Defect formation energy and maximum shift of a host atom in copper interstitials

Using UPET and the PET-MAD-S 1.6 method, we computed the defect formation energy and maximum shift of a host atom for 11 copper interstitials, and the table gathers them in one place.

| crystal | crystal structure | defect | defect formation energy (eV) | max. shift of a host atom (Å) |
|---|---|---|---|---|
| Si4Ge | Cm | Cu interstitial, cell of 31 atoms | 1.7 | 0.1 |
| MgZn2S3 | I-4m2 | Cu interstitial, cell of 31 atoms | 1.8 | 0.1 |
| HfCu2P2 | P-3m1 | Cu interstitial, cell of 31 atoms | 0.8 | 0.1 |
| CdTe | wurtzite | Cu interstitial, cell of 37 atoms | 1.2 | 0.1 |
| In2S3 | R-3c | Cu interstitial, cell of 31 atoms | 0.7 | 0.3 |
| Si7Sn5 | Cm | Cu interstitial, cell of 25 atoms | 1.2 | 0.4 |
| CaCu5 | P6/mmm | Cu interstitial, cell of 37 atoms | 1.3 | 0.6 |
| SiPb6O8 | P6_3mc | Cu interstitial, cell of 31 atoms | 1.4 | 0.6 |
| GeSnTeSe | R3m | Cu interstitial, cell of 29 atoms | 1.0 | 0.7 |
| Si2GeSnC2 | P3m1 | Cu interstitial, cell of 25 atoms | 2.7 | 0.8 |
| Si5C | I-4m2 | Cu interstitial, cell of 31 atoms | 1.2 | 1.7 |

Knowing the maximum shift of a host atom of a crystal here tells us little about its defect formation energy.